**Table of electron affinity, minimum direct gap and ionisation energy for films with (11-20) faces**

The table contains 15 films with (11-20) faces. For each crystal it shows the electron affinity, minimum direct gap and ionisation energy, calculated with LDA in Quantum ESPRESSO. The structures used here are not relaxed with the same method. They were relaxed earlier with PBE.

<table>
<tr><th>crystal</th><th>crystal structure</th><th>film</th><th>electron affinity (eV)</th><th>minimum direct gap (eV)</th><th>ionisation energy (eV)</th></tr>
<tr><td>ZnO(11-20)</td><td>wurtzite</td><td>9.9 Å</td><td>5.33</td><td>1.22</td><td>6.5</td></tr>
<tr><td>Li4SeS(11-20)</td><td>R-3m</td><td>10.4 Å</td><td>2.50</td><td>2.98</td><td>5.5</td></tr>
<tr><td>Hg2TeSe(11-20)</td><td>P3m1</td><td>9.1 Å</td><td>4.89</td><td>0.64</td><td>5.5</td></tr>
<tr><td>GaInSb2(11-20)</td><td>P3m1</td><td>9.1 Å</td><td>4.11</td><td>0.88</td><td>5.0</td></tr>
<tr><td>BN(11-20)</td><td>wurtzite</td><td>12.8 Å</td><td>3.11</td><td>4.21</td><td>7.0</td></tr>
<tr><td>Cs2O(11-20)</td><td>R-3m</td><td>4.3 Å</td><td>1.55</td><td>0.84</td><td>2.4</td></tr>
<tr><td>In2PN(11-20)</td><td>P3m1</td><td>7.8 Å</td><td>4.92</td><td>0.62</td><td>5.5</td></tr>
<tr><td>Cd2SeS(11-20)</td><td>R3m</td><td>4.3 Å</td><td>4.25</td><td>1.85</td><td>6.1</td></tr>
<tr><td>AlInAsP(11-20)</td><td>P3m1</td><td>10.3 Å</td><td>4.29</td><td>1.15</td><td>5.3</td></tr>
<tr><td>GeTe(11-20)</td><td>R3m</td><td>16.9 Å</td><td>4.41</td><td>0.71</td><td>5.0</td></tr>
<tr><td>NaAuTe(11-20)</td><td>P6_3/mmc</td><td>9.4 Å</td><td>3.51</td><td>1.94</td><td>5.3</td></tr>
<tr><td>AlGaInAs3(11-20)</td><td>P3m1</td><td>10.4 Å</td><td>4.40</td><td>0.84</td><td>5.2</td></tr>
<tr><td>Rb2PdC2(11-20)</td><td>P-3m1</td><td>10.9 Å</td><td>1.53</td><td>1.27</td><td>2.7</td></tr>
<tr><td>BaCO3(11-20)</td><td>R3m</td><td>8.1 Å</td><td>1.52</td><td>3.95</td><td>5.4</td></tr>
<tr><td>MgBeO2(11-20)</td><td>P3m1</td><td>7.6 Å</td><td>2.25</td><td>3.45</td><td>5.7</td></tr>
</table>

Of all crystals in the table, BN(11-20) has the largest minimum direct gap and In2PN(11-20) the smallest. When the crystals are compared by minimum direct gap, those with a larger minimum direct gap mostly have a smaller electron affinity.

Cd2SeS(11-20) and Cs2O(11-20) do not follow this tendency. Cd2SeS(11-20) has the larger minimum direct gap (1.85 eV against 0.84 eV), but its electron affinity is larger (4.25 eV against 1.55 eV). If we take the 4 crystals that contain indium, their average minimum direct gap is 0.87 eV. The remaining crystals average 2.10 eV.